**Values of substitution energy, change in volume per atom and distance to the site's neighbours calculated for oxygen-doped crystals that contain nitrogen**

For 14 oxygen-doped crystals that contain nitrogen, the substitution energy, change in volume per atom and distance to the site's neighbours given below were calculated with PBEsol in VASP 6.6.1.

```
crystal	crystal structure	defect	substitution energy (eV)	change in volume (%)	mean distance to neighbours (Å)
ScTaN2	P6_3/mmc	O-doped, cell of 32 atoms	-0.804	0.13	2.2330
ScInN2	P4/mmm	O-doped, cell of 32 atoms	-2.549	0.09	2.3377
Ti2N	P4_2/mnm	O-doped, cell of 24 atoms	-1.427	-0.11	2.0711
BN	wurtzite	O-doped, −0.75% biaxial strain in the (0001) plane, cell of 36 atoms	3.074	0.27	1.6486
Zr2N	P4_2/mnm	O-doped, cell of 24 atoms	-1.611	-0.15	2.2675
Zr3Hf2NbN6	P2/m	O-doped, cell of 24 atoms	-1.307	0.09	2.3151
Sc3AlN4	Cmmm	O-doped, cell of 32 atoms	-2.982	-0.29	2.2395
Si2GeN4	Cc	O-doped, cell of 28 atoms	0.568	1.21	1.8615
Sr2NCl	R-3m	O-doped, +1% biaxial strain in the (0001) plane, cell of 28 atoms	-2.961	-1.00	2.6411
GeN2	Pa-3	O-doped, cell of 24 atoms	-0.503	0.87	1.9632
In4CN3	Pm-3m	O-doped, cell of 32 atoms	-6.120	-0.13	2.3798
AlGa5As2N4	P3m1	O-doped, cell of 36 atoms	-1.234	0.64	2.0851
TiMoN2	P-6m2	O-doped, cell of 36 atoms	-0.827	0.33	2.1792
Sc2AlN3	P-3m1	O-doped, cell of 24 atoms	-2.735	-0.35	2.2036
```

O-doped Sr2NCl has the largest distance to the site's neighbours in the table, at 2.6411 Å, and O-doped BN the smallest, at 1.6486 Å. Crystals with a larger distance to the site's neighbours tend to have a lower substitution energy. O-doped ScTaN2 is an exception: its distance to the site's neighbours is larger than that of O-doped Ti2N (2.2330 Å against 2.0711 Å), yet its substitution energy is higher (-0.804 eV against -1.427 eV). The same irregularity appears for O-doped Zr3Hf2NbN6 relative to O-doped Sc2AlN3: a larger distance to the site's neighbours of 2.3151 Å, compared with 2.2036 Å, goes with a higher substitution energy of -1.307 eV, compared with -2.735 eV. Energies are for neutral defects, with the pure elements as the source and sink of exchanged atoms.